None of the values below were measured. The density and band gap of these 9 crystals that contain bromine were calculated with PBEsol in VASP.

```
crystal             density (g/cm³)  band gap (eV)
Rb2BrF (P4/mmm)               3.365           4.32
KH2Br2ClO (Pc)                2.712           2.34
Ni2BrN (P3m1)                 6.368           0.00
CoBr3 (ReO3 type)             4.310           0.00
AuBr (zinc blende)            8.117           0.00
Zn2PBr (P3m1)                 4.312           0.00
NaYBr2Cl2 (R3m)               3.495           3.78
Cu2H3BrO3 (R-3m)              4.394           0.00
HfBr2 (fluorite)              8.131           0.00
```

As a rule, the density falls as the band gap rises in this table. The tendency has exceptions, among them Rb2BrF and KH2Br2ClO. Although the band gap of Rb2BrF is larger, at 4.32 eV against 2.34 eV, its density is higher: 3.365 g/cm³ against 2.712 g/cm³.